Table of change in volume per atom and distance to the site's neighbours for point defects in crystals that contain sulfur

For each of 10 point defects in crystals that contain sulfur, the file records the change in volume per atom and distance to the site's neighbours as calculated with MACE-MPA-0+D3(BJ) using MACE 0.3.16.

\begin{tabular}{lrrrr}
\hline
crystal & crystal structure & defect & change in volume (\%) & mean distance to neighbours (Å) \\
\hline
Sb2Te2S & R3m & 25\% As & -3.675 & 2.7497 \\
ZrSnS4 & P-3m1 & V-doped, cell of 24 atoms & -2.384 & 2.4276 \\
CuSbS2 & Pnma & C-doped, cell of 32 atoms & -2.001 & 2.0132 \\
Cd2HgS3 & I-4m2 & Au-doped, cell of 30 atoms & -0.859 & 2.4839 \\
SnSeS & P-3m1 & P-doped, −0.8\% biaxial strain in the (0001) plane, cell of 24 atoms & -0.724 & 2.5588 \\
WS2 & P6\_3/mmc & 6.25\% N, +3\% biaxial strain in the (0001) plane & 0.146 & 2.0675 \\
NaY2CuS4 & Cmcm & 6.25\% As & 1.168 & 2.3911 \\
MgSO4 & Pnma & 3.12\% N & 1.341 & 1.4900 \\
MoS2 & R3m & I-doped, cell of 48 atoms & 2.978 & 2.7180 \\
Sr2SnS4 & Ama2 & 12.5\% Cl & 3.173 & 2.9341 \\
\hline
\end{tabular}

No consistent link between change in volume per atom and distance to the site's neighbours is apparent in these data. The largest change in volume per atom in the table belongs to Sr2SnS4 with 12.5% Cl (3.173 %), and the smallest to Sb2Te2S with 25% As (-3.675 %).